# A table of calculated effective hole mass, effective electron mass and band gap for crystals of space group Imm2

Calculations with TPSS in VASP gave the effective hole mass, effective electron mass and band gap for 8 crystals of space group Imm2, which are tabulated below. Prior to these calculations, the structures were relaxed with r2SCAN. The mean atomic mass was not a result of the calculations but followed from the chemical formula.

| crystal | mean atomic mass (u) | hole mass (mₑ) | electron mass (mₑ) | band gap (eV) |
|---|---|---|---|---|
| CsRbO2 | 62.59 | 1.956 | 0.609 | 2.179 |
| Si2GeSnO8 | 31.29 | 1.321 | 0.307 | 2.922 |
| Mg5SeS4 | 32.87 | 0.814 | 0.251 | 3.178 |
| Zn5SeS4 | 53.41 | 0.395 | 0.164 | 2.009 |
| Zn3TeSeS | 72.46 | 0.260 | 0.122 | 1.269 |
| Zn5Te4Se | 91.63 | 0.223 | 0.099 | 1.236 |
| Cd3TeSeS | 95.98 | 0.207 | 0.082 | 0.696 |
| Cd5Te4Se | 115.14 | 0.183 | 0.071 | 0.736 |

Ranking the crystals by effective hole mass and by effective electron mass gave identical sequences.